## Density, minimum direct gap and lattice parameter a of crystals of space group R-3c that contain oxygen

For 7 crystals of space group R-3c that contain oxygen, the density, minimum direct gap and lattice parameter a were calculated with RPBE using SIESTA 5.4.2, and the results are collected in the table below. The column for mean atomic mass follows from each formula alone and is independent of the calculations.

```json
[
  {"crystal": "Al2O3", "density (g/cm³)": 3.818, "minimum direct gap (eV)": 5.7, "a (Å)": 4.835, "mean atomic mass (u)": 20},
  {"crystal": "Sc2O3", "density (g/cm³)": 3.765, "minimum direct gap (eV)": 4.2, "a (Å)": 5.406, "mean atomic mass (u)": 28},
  {"crystal": "AlGaO3", "density (g/cm³)": 4.960, "minimum direct gap (eV)": 2.7, "a (Å)": 5.040, "mean atomic mass (u)": 29},
  {"crystal": "YAlO3", "density (g/cm³)": 5.135, "minimum direct gap (eV)": 5.0, "a (Å)": 5.342, "mean atomic mass (u)": 33},
  {"crystal": "LaAlO3", "density (g/cm³)": 6.252, "minimum direct gap (eV)": 4.0, "a (Å)": 5.444, "mean atomic mass (u)": 43},
  {"crystal": "Y2O3", "density (g/cm³)": 4.952, "minimum direct gap (eV)": 4.7, "a (Å)": 5.851, "mean atomic mass (u)": 45},
  {"crystal": "In2O3", "density (g/cm³)": 6.645, "minimum direct gap (eV)": 0.8, "a (Å)": 5.667, "mean atomic mass (u)": 56}
]
```

Crystals with a larger lattice parameter a tend, on the whole, to have a higher mean atomic mass as well. One departure from the trend involves Sc2O3 and AlGaO3. The lattice parameter a is 5.406 Å for Sc2O3 and 5.040 Å for AlGaO3, whereas the mean atomic mass is 28 u and 29 u respectively, so the mean atomic mass of Sc2O3 is lower despite its larger lattice parameter a. The mean atomic masses of Sc2O3 and LaAlO3, at 28 u and 43 u, are well apart, even though their lattice parameters a are nearly equal at 5.406 Å and 5.444 Å.